We calculated the maximum atomic spin moment and gap between filled and empty levels of 8 point defects in crystals that contain oxygen with LDA in GPAW. The table reports the results. The crystal structures had been relaxed beforehand with a different method, PBE.

| crystal | crystal structure | defect | max. spin moment of an atom (μB) | gap between filled and empty levels (eV) |
|---|---|---|---|---|
| Mg2B2O5 | P-1 | 10% N | 0.304 | 0.49 |
| Si2GeO6 | C2 | 2.78% N | 0.302 | 0.60 |
| AlGaO3 | R32 | Al vacancy, cell of 39 atoms | 0.232 | 0.00 |
| MgZn2CdO4 | Pm | Au-doped, cell of 32 atoms | 0.251 | 0.00 |
| SiO2 | P6_322 | Ga-doped, cell of 36 atoms | 0.098 | 0.00 |
| ZrHfO4 | P-4m2 | Zr vacancy, +2.4% biaxial strain in the (001) plane, cell of 23 atoms | 0.379 | 0.07 |
| MgZnO2 | R3m | Ni-doped, cell of 28 atoms | 1.497 | 0.03 |
| BaSrTi2O6 | Cm | 16.7% N | 0.281 | 0.00 |

Where the gap between filled and empty levels is larger, the maximum atomic spin moment is usually larger too. Compare Si2GeO6 with 2.78% N with Ni-doped MgZnO2. The gap between filled and empty levels is 0.60 eV for Si2GeO6 with 2.78% N and 0.03 eV for Ni-doped MgZnO2. The maximum atomic spin moment, however, is 0.302 μB for Si2GeO6 with 2.78% N and 1.497 μB for Ni-doped MgZnO2, so it is smaller for Si2GeO6 with 2.78% N.